Listed here are 13 crystals of four elements with their minimum optical phonon frequency, Young's modulus and elastic constant C33, each obtained from a PBEsol calculation in the unnamed code.

```
crystal              min. optical phonon at Γ (cm⁻¹)  Young's modulus (GPa)  C33 (GPa)
Mn2FeAs6C6 (P-31m)                                19                     15      24.87
AlCd2AuSe4 (I-42m)                                11                     44      72.86
ZnCdHgSe3 (P3m1)                                  24                     46      94.28
In4SbAs2P (P3m1)                                  29                     62     104.98
Zr3Ti3SiGe2 (P-62m)                              143                    213     194.47
ScGaIn2O6 (P-6m2)                                 77                    179     264.36
HfTiZn2O6 (R3)                                    99                    206     273.74
ZrTaAlC (P6_3mc)                                  65                    286     276.60
TiIrRuW (P4mm)                                    89                    220     303.90
TiTaV2Ge2 (P4mm)                                  95                    132     365.80
ZrHfGe2O8 (I-4m2)                                102                    229     446.69
TaNb2MoC2 (P3m1)                                  80                    325     471.28
ZrHfNb2N4 (P-6m2)                                 92                    432     600.92
```

The highest elastic constant C33 in the table belongs to ZrHfNb2N4, at 600.92 GPa, and the lowest to Mn2FeAs6C6, at 24.87 GPa. Where the elastic constant C33 is higher, the Young's modulus is usually higher too. Against this trend, TiTaV2Ge2 has a higher elastic constant C33 than Zr3Ti3SiGe2 (365.80 GPa and 194.47 GPa), but its Young's modulus of 132 GPa is lower than the 213 GPa of Zr3Ti3SiGe2. For the rest of the table the mean elastic constant C33 is 217.34 GPa, whereas the 3 crystals that contain hafnium average 440.45 GPa.